## The density and mean nearest-neighbour distance of crystals that contain carbon

This table holds calculated values of the density and mean nearest-neighbour distance for 17 crystals that contain carbon, obtained with PBE in Quantum ESPRESSO 7.5. We take the mean atomic mass directly from the formula rather than from the calculations.

| crystal | density (g/cm³) | mean nearest-neighbour distance (Å) | mean atomic mass (u) |
|---|---|---|---|
| Hf4CN (P2/c) | 12.64 | 2.244 | 123 |
| Ta3AlC2 (P6_3/mmc) | 12.31 | 2.308 | 99 |
| Ta3NbC4 (Pm-3m) | 12.65 | 2.239 | 85 |
| WMoC2 (P-3m1) | 11.95 | 2.209 | 76 |
| HfMoCN (R3m) | 11.15 | 2.201 | 75 |
| HfTaNb2MoC5 (Imm2) | 10.31 | 2.224 | 70 |
| Zr2CO (R-3m) | 6.86 | 2.305 | 53 |
| NbC (P6_3/mmc) | 6.59 | 2.143 | 52 |
| Zr6CN5 (P-3m1) | 7.09 | 2.299 | 52 |
| Zr2CN (P4mm) | 6.88 | 2.306 | 52 |
| InBC (P-6m2) | 6.10 | 2.047 | 46 |
| Zr3SiC4 (P6_3mc) | 5.09 | 2.001 | 44 |
| V4C (Pm-3m) | 5.74 | 2.147 | 43 |
| GeC (Cm) | 5.63 | 1.870 | 42 |
| ZnCO3 (R-3c) | 4.25 | 1.465 | 25 |
| CO2 (P4_32_12) | 3.12 | 1.378 | 15 |
| NaLiC2 (C2/c) | 1.49 | 1.820 | 13 |

The mean nearest-neighbour distance ranges from 1.378 Å for CO2 to 2.308 Å for Ta3AlC2. In most cases, a crystal with a larger mean nearest-neighbour distance also has a higher density. The tendency does not hold for Zr2CO and WMoC2. With 2.305 Å against 2.209 Å, Zr2CO has the larger mean nearest-neighbour distance, yet its density is lower: 6.86 g/cm³ against 11.95 g/cm³.